**Band gaps computed for crystals that contain aluminium**

GPAW was used to calculate the band gaps of 17 crystals that contain aluminium with GLLB-SC, and the results were entered in the table. Before these calculations, all structures had been relaxed using PBE. Unlike the other columns, the mean atomic mass was derived from the formula rather than calculated.

| crystal | structure | band gap (eV) | mean atomic mass (u) |
|---|---|---|---|
| Al3GaAs2P2 | Pm | 2.5 | 45.31 |
| Al5InP6 | Cm | 3.0 | 36.30 |
| AlInAs2 | R3m | 1.0 | 72.91 |
| Al2Ga2SbAs3 | Cm | 1.1 | 67.49 |
| Sr2TaAlO6 | Fm-3m | 6.1 | 47.92 |
| TiAl2PbO6 | I-42m | 1.9 | 40.50 |
| AlGaIn2N4 | Fmm2 | 1.6 | 47.80 |
| YAl2GaO6 | R32 | 5.0 | 30.86 |
| AlInP2 | R3m | 2.5 | 50.94 |
| ScAlGaN3 | Imm2 | 3.5 | 30.61 |
| ZrAl2PbO6 | R32 | 4.0 | 44.84 |
| AlGaIn2P4 | Pm | 1.7 | 56.28 |
| AlN | rock salt | 7.5 | 20.49 |
| NbAlO4 | Imm2 | 6.3 | 30.65 |
| ScAl2N3 | Cmc2_1 | 5.2 | 23.49 |
| Al2GaN3 | Pm | 4.8 | 27.62 |
| CaLiAlF6 | P-31m | 6.8 | 20.89 |

The largest band gap was calculated for AlN, at 7.5 eV, and the smallest band gap for AlInAs2, at 1.0 eV. Crystals with a higher mean atomic mass tended to have a smaller band gap. Compared with Al5InP6, Sr2TaAlO6 had a higher mean atomic mass, 47.92 u against 36.30 u, but a larger band gap, 6.1 eV against 3.0 eV, contrary to the tendency. For Sr2TaAlO6 the mean atomic mass came to 47.92 u and for AlGaIn2N4 to 47.80 u, almost the same, yet the band gap was 6.1 eV for Sr2TaAlO6 and 1.6 eV for AlGaIn2N4. For the 3 crystals that contain arsenic, the mean band gap came to 1.5 eV. The remaining crystals averaged 4.3 eV.